In a series of UPET calculations with PET-OMAD-S, the isotopically pure lattice thermal conductivity at 300 K and mean nearest-neighbour distance were determined for 6 crystals of space group R-3m, and the table summarizes the outcome. The mean atomic mass listed for each crystal follows from its formula alone and does not come from the calculations.

```
crystal	lattice thermal conductivity at 300 K, single isotopes (W/(m K))	mean atomic mass (u)	mean nearest-neighbour distance (Å)
B	142.35	10.81	1.721
Sc3AlN4	19.22	27.23	2.173
ScAl2GaN4	10.84	28.08	2.081
RbScO2	7.39	40.61	2.317
InAlN2	10.94	42.45	2.135
RbBiS2	1.86	89.64	2.949
```

The mean nearest-neighbour distance spans a range from 1.721 Å for B up to 2.949 Å for RbBiS2. Crystals with a higher isotopically pure lattice thermal conductivity at 300 K tend to have a smaller mean nearest-neighbour distance, although the trend is not strict. An exception to the trend appears when Sc3AlN4 is compared with ScAl2GaN4. The isotopically pure lattice thermal conductivity at 300 K of Sc3AlN4, 19.22 W/(m K), is higher than that of ScAl2GaN4, 10.84 W/(m K), and still its mean nearest-neighbour distance is larger, 2.173 Å against 2.081 Å.